### Calculated Debye temperature, longitudinal speed of sound, maximum zone-centre phonon frequency without LO shift and minimum optical phonon frequency of crystals of space group Imm2

For 12 crystals of space group Imm2, the Debye temperature, longitudinal speed of sound, maximum zone-centre phonon frequency without LO shift and minimum optical phonon frequency were calculated with PET-OMat-S using UPET, and the results are given below.

| crystal | elastic Debye temperature (K) | longitudinal speed of sound (km/s) | max. phonon at Γ, no LO shift (cm⁻¹) | min. optical phonon at Γ (cm⁻¹) |
|---|---|---|---|---|
| Ta2W2CN3 | 556.82 | 6.43 | 680.36 | 136 |
| ZrNb2CN2 | 625.97 | 7.71 | 624.56 | 125 |
| In2BSbAs2 | 271.85 | 4.23 | 563.12 | 52 |
| AlIn4AsN4 | 313.77 | 5.00 | 548.70 | 44 |
| GePb5C4 | 256.10 | 3.71 | 493.72 | 43 |
| Cu2GeTeS2 | 292.17 | 4.52 | 344.77 | 65 |
| Ga2InSbP2 | 283.33 | 4.50 | 336.87 | 53 |
| Zn3TeSeS | 263.56 | 4.24 | 265.70 | 54 |
| CoCuRu | 414.29 | 5.30 | 258.08 | 165 |
| Cd2HgSe2S | 173.20 | 3.33 | 250.81 | 28 |
| Zn4CdTe4Se | 206.63 | 3.57 | 199.11 | 39 |
| GeSnPb | 172.55 | 3.07 | 196.09 | 33 |

The longitudinal speed of sound and the Debye temperature largely increase together: the higher the Debye temperature, the higher the longitudinal speed of sound in most cases. One deviation is found for In2BSbAs2 and Zn3TeSeS. The Debye temperature is 271.85 K for In2BSbAs2 and 263.56 K for Zn3TeSeS, while the longitudinal speed of sound is 4.23 km/s and 4.24 km/s, so the longitudinal speed of sound of In2BSbAs2 is lower despite its higher Debye temperature. When the table is divided into the 3 crystals that contain nitrogen and the rest, mean values of the longitudinal speed of sound of 6.38 km/s and 4.05 km/s are found. The ability to make all of these crystals is not demonstrated by the calculations. Some exist only on paper.